Films that contain carbon: calculated work function, mean nearest-neighbour distance and density of states near the Fermi level

Below, 7 films that contain carbon are listed together with their work function, mean nearest-neighbour distance and density of states near the Fermi level, which were obtained from r2SCAN+SOC calculations in the unnamed code.

| crystal | crystal structure | film | work function (eV) | mean nearest-neighbour distance (Å) | DOS within 0.2 eV of the Fermi level (states/eV per atom) |
|---|---|---|---|---|---|
| ZrHfC2(110) | P4/mmm | 7.0 Å | 3.727 | 2.2735 | 0.2 |
| HfC(001) | rock salt | 13.9 Å | 4.083 | 2.2728 | 0.1 |
| HfTa2C3(001) | I4/mmm | 20.2 Å | 3.542 | 2.2007 | 0.3 |
| Hf2TiCN2(001) | I4/mmm | 13.7 Å | 2.247 | 2.1822 | 0.3 |
| Si6GeC(11-20) | R3m | 9.2 Å | 5.052 | 2.1685 | 0.2 |
| Ta4NbC4(001) | I4/m | 4.4 Å | 3.458 | 2.1483 | 0.5 |
| TaVC2(110) | P4/mmm | 4.3 Å | 3.514 | 2.0573 | 0.5 |

A tendency is seen for the density of states near the Fermi level to fall as the mean nearest-neighbour distance rises: a larger mean nearest-neighbour distance mostly goes with a lower density of states near the Fermi level. One exception is given by HfTa2C3(001), whose mean nearest-neighbour distance (2.2007 Å) is larger than that of Si6GeC(11-20) (2.1685 Å) while its density of states near the Fermi level (0.3 states/eV per atom) is higher than that of Si6GeC(11-20) (0.2 states/eV per atom). For ZrHfC2(110) a mean nearest-neighbour distance of 2.2735 Å was obtained, the largest in the set, and for TaVC2(110) one of 2.0573 Å, the smallest.